### Drude plasma energy, product of resistivity and mean free path, Fermi velocity and mean nearest-neighbour distance across crystals that contain cobalt

We look at 6 crystals that contain cobalt. Their Drude plasma energy, product of resistivity and mean free path, Fermi velocity and mean nearest-neighbour distance were calculated with PBEsol. The code was VASP.

```
crystal   structure  Drude plasma energy (eV)  resistivity × mean free path (×10⁻¹⁶ Ω m²)  mean Fermi velocity (×10⁵ m/s)  mean nearest-neighbour distance (Å)
TiCo3        I4/mmm                      4.40                                       7.181                             2.1                                 2.51
AlCoIrW        P4mm                      4.53                                      14.568                             4.5                                 2.52
Al3Co    Cu3Au type                      5.49                                      11.324                             5.5                                 2.66
Fe2CoPt        Cmmm                      5.61                                       8.003                             3.0                                 2.58
CoNiMo2        Pmmm                      5.86                                       8.296                             3.6                                 2.59
CoRh           P3m1                      5.96                                       6.189                             3.0                                 2.52
```

Al3Co has the largest mean nearest-neighbour distance, at 2.66 Å. TiCo3 has the smallest, at 2.51 Å. There is a tendency here. A larger mean nearest-neighbour distance mostly means a higher Fermi velocity. Fe2CoPt and AlCoIrW are one exception. The mean nearest-neighbour distance of Fe2CoPt is larger (2.58 Å against 2.52 Å). But its Fermi velocity is lower (3.0 ×10⁵ m/s against 4.5 ×10⁵ m/s).